The band gaps of 20 crystals that contain cadmium are shown below. They were computed with GPAW with local orbitals at the PBE level. All structures were first relaxed with PBEsol. The values were then calculated on these structures. Unlike the other values, the mean atomic mass follows directly from the formula.

| crystal | mean atomic mass (u) | band gap (eV) |
|---|---|---|
| ZnBeCdTe3 (Cc) | 94.9 | 1.64 |
| CdSe (wurtzite) | 95.7 | 0.67 |
| SrHfCd4Sb4 (P2/m) | 120.3 | 0.00 |
| Mg5Cd3S8 (P-42m) | 44.7 | 2.39 |
| CdHgS2 (P-4m2) | 94.3 | 0.32 |
| CdPbTe2 (R-3m) | 143.7 | 0.00 |
| Mg5Cd3S8 (Cmm2) | 44.7 | 2.33 |
| Mg5Cd3S8 (P222) | 44.7 | 2.39 |
| Cd2TeSe (P3m1) | 107.8 | 0.29 |
| CdTe (zinc blende) | 120.0 | 0.79 |
| SrHfZn3CdSb4 (Pm) | 106.2 | 0.00 |
| MnBe3CdAu3 (R3) | 98.2 | 0.00 |
| ScAl3Cd2O8 (R-3m) | 34.2 | 2.48 |
| SrHfZn2Cd2Sb4 (P2/m) | 110.9 | 0.00 |
| MgZnCd2F8 (Immm) | 38.9 | 3.45 |
| MgZnCdO3 (P3m1) | 41.7 | 0.59 |
| Cd3As2 (Pn-3m) | 97.4 | 0.00 |
| BeCd2Te3 (Imm2) | 102.8 | 1.32 |
| CdSnSb2 (R3m) | 118.7 | 0.00 |
| Cd2TeSe (R-3m) | 107.8 | 0.00 |

Averaged over the 5 crystals that contain magnesium, the band gap is 2.23 eV. Averaged over the others, it is 0.50 eV. The table shows a tendency. The higher the mean atomic mass, the smaller the band gap, in most cases. The tendency does not hold for CdTe and Cd3As2. The mean atomic mass of CdTe is higher: 120.0 u against 97.4 u. But its band gap is larger: 0.79 eV against 0.00 eV.